### Overview of Debye temperature and elastic constant C12 for crystals that contain phosphorus

Below are 8 crystals that contain phosphorus with their Debye temperature and elastic constant C12, as calculated in SIESTA 5.4.2 with optB88-vdW.

```
crystal          elastic Debye temperature (K)  C12 (GPa)
AlBP2 (R3m)                              687.3       44.5
NbP (I4_1md)                             521.9      135.9
La2PN (P4/mmm)                           356.9       57.8
CaCdPF (P4/nmm)                          320.5       33.1
CdSnP2 (I-42d)                           271.9       45.7
GaInSbP (R3m)                            261.5       32.9
CdPbP2 (I-42d)                           221.0       41.0
In4Sb3P (P-43m)                          200.4       32.3
```

On the whole, the elastic constant C12 and the Debye temperature go up together: a higher elastic constant C12 tends to come with a higher Debye temperature. The trend breaks for La2PN and AlBP2. La2PN has an elastic constant C12 of 57.8 GPa and AlBP2 one of 44.5 GPa, yet the Debye temperature is 356.9 K for La2PN and 687.3 K for AlBP2, so lower for La2PN.